### Films with (100) faces, calculated mean nearest-neighbour distance and surface energy

The mean nearest-neighbour distance and surface energy given here for 10 films with (100) faces come from PET-MAD-S 1.6 calculations in UPET.

```
crystal,crystal structure,film,mean nearest-neighbour distance (Å),surface energy (J/m²)
PtMo(100),Pmma,6.8 Å,2.6805,2.576
HfTiSi2(100),Pmn2_1,7.4 Å,2.4935,2.032
NbWSi4(100),C2/m,8.0 Å,2.5433,2.024
V2Ga5(100),P4/mbm,8.9 Å,2.5538,1.792
TiNiSi2(100),Pmn2_1,3.8 Å,2.3344,1.585
Cd3Os4Si3(100),C2/m,7.0 Å,2.5222,1.322
Al2GaAs3(100),I-4m2,6.0 Å,2.4360,0.841
SrCa2F6(100),I4/mmm,7.8 Å,2.3142,0.690
BaCdAsF(100),P4/nmm,13.1 Å,2.6427,0.688
ZrBrCl(100),P4/nmm,7.0 Å,2.5876,0.025
```

The mean nearest-neighbour distance and the surface energy show no clear relation in this table. The surface energy ranges from 0.025 J/m² for ZrBrCl(100) to 2.576 J/m² for PtMo(100).